Computed distance to the site's neighbours, maximum atomic spin moment and change in volume per atom across point defects in crystals that contain oxygen

For 10 point defects in crystals that contain oxygen, the table gives distance to the site's neighbours, maximum atomic spin moment and change in volume per atom. The values come from PBEsol calculations that I run in VASP.

| crystal | crystal structure | defect | mean distance to neighbours (Å) | max. spin moment of an atom (μB) | change in volume (%) |
|---|---|---|---|---|---|
| Zn2SiO4 | I-42d | Ga-doped, cell of 28 atoms | 1.839 | 0.1 | 2.2 |
| Zn3CdO4 | Amm2 | 16.7% Cu | 2.000 | 0.6 | -0.3 |
| Ti3VO8 | Cmmm | Sc-doped, cell of 24 atoms | 2.067 | 0.6 | 2.0 |
| GeSnO4 | I-4m2 | In-doped, cell of 30 atoms | 2.124 | 0.1 | 0.8 |
| ZnN2O6 | Pa-3 | Al-doped, cell of 36 atoms | 1.904 | 0.1 | -4.0 |
| NbVO4 | Imm2 | 25% F | 2.074 | 2.3 | 5.2 |
| Li2AlFeO4 | Pmn2_1 | S-doped, cell of 32 atoms | 2.243 | 3.9 | 3.7 |
| Al2Ga2SiO8 | Cm | 6.25% N | 1.864 | 0.5 | 1.1 |
| AlFe2O4 | spinel | Pb-doped, cell of 28 atoms | 2.140 | 3.8 | 5.4 |
| Li4H8Br3ClO4 | Pm | 25% Ni | 2.013 | 0.9 | -2.3 |

Ga-doped Zn2SiO4 has the smallest distance to the site's neighbours, 1.839 Å, and S-doped Li2AlFeO4 the largest, 2.243 Å. The maximum atomic spin moment and the distance to the site's neighbours mostly go together. A larger maximum atomic spin moment usually comes with a larger distance to the site's neighbours. Zn3CdO4 with 16.7% Cu and In-doped GeSnO4 go against this: Zn3CdO4 with 16.7% Cu has the larger maximum atomic spin moment (0.6 μB against 0.1 μB), yet its distance to the site's neighbours is smaller, 2.000 Å against 2.124 Å.